We start with 14 crystals of three elements. Their mean nearest-neighbour distance and formation energy were calculated with MACE-MPA-0 in MACE 0.3.16, and the table shows the results.

```
crystal            mean nearest-neighbour distance (Å)  formation energy (eV/atom)
Cu2SnTe3 (Cc)                                    2.628                       -0.17
Ga5InN6 (R3)                                     1.975                       -0.42
MnRuP2 (Pmn2_1)                                  2.312                       -0.63
Ta3Co7Mo3 (R3m)                                  2.475                       -0.18
Hf2Al3Ni (R-3m)                                  2.676                       -0.54
FeRu2Sn (Heusler)                                2.703                        0.00
TaMo3N4 (P-6m2)                                  2.180                       -0.55
FeMoB (P-62m)                                    2.231                       -0.34
MgNi2P (Pnma)                                    2.348                       -0.57
CrWN2 (P-62m)                                    2.095                       -0.38
CaTiO3 (R3c)                                     1.976                       -3.29
AlGa3Sb4 (R3m)                                   2.684                       -0.16
PdRu3Si4 (Amm2)                                  2.440                       -0.47
BaSO4 (F-43m)                                    1.755                       -2.29
```

As a rule, though not without exceptions, the crystals whose mean nearest-neighbour distance is larger also have a higher formation energy. One exception is worth pointing out: MnRuP2 has a larger mean nearest-neighbour distance than Ga5InN6 (2.312 Å against 1.975 Å), but its formation energy is lower, -0.63 eV/atom compared with -0.42 eV/atom. We see a further exception when Hf2Al3Ni is compared with FeMoB. Here Hf2Al3Ni has the larger mean nearest-neighbour distance, 2.676 Å against 2.231 Å for FeMoB. Its formation energy, however, is lower: -0.54 eV/atom for Hf2Al3Ni and -0.34 eV/atom for FeMoB. At one end of the range is FeRu2Sn, whose formation energy is highest in the table at 0.00 eV/atom, and at the other end is CaTiO3, whose formation energy is lowest, at -3.29 eV/atom.